For this report, the minimum direct gaps of 12 crystals of space group C2/m that contain oxygen were calculated with PBEsol using VASP, and the results are collected in the following table. Unlike the other columns, the mean atomic mass was not calculated but taken from the formula of each crystal.

\begin{tabular}{lrr}
\hline
crystal & mean atomic mass (u) & minimum direct gap (eV) \\
\hline
Sr2NiTeO6 & 46 & 0.93 \\
Lu2Pb2O7 & 80 & 1.16 \\
TiSn3O8 & 44 & 2.08 \\
Ti4Pb2O9F2 & 46 & 2.62 \\
Ba2BiSbO6 & 70 & 2.67 \\
Na2Nb4O11 & 35 & 2.67 \\
Hf3SnO8 & 65 & 2.69 \\
Sr2BiSbO6 & 60 & 2.70 \\
Ca2BiSbO6 & 51 & 2.74 \\
K3GaO3 & 34 & 2.76 \\
MoPb2O5 & 74 & 2.89 \\
BaHf2O5 & 72 & 3.79 \\
\hline
\end{tabular}

The minimum direct gap ranges from 0.93 eV for Sr2NiTeO6, which has the smallest minimum direct gap, up to 3.79 eV for BaHf2O5, which has the largest minimum direct gap. For these crystals, the mean atomic mass and the minimum direct gap vary without any clear connection to each other. In the series Ca2BiSbO6 2.74 eV, Sr2BiSbO6 2.70 eV, Ba2BiSbO6 2.67 eV, only one element changes as it moves down a group of the periodic table, and the minimum direct gap falls at each step.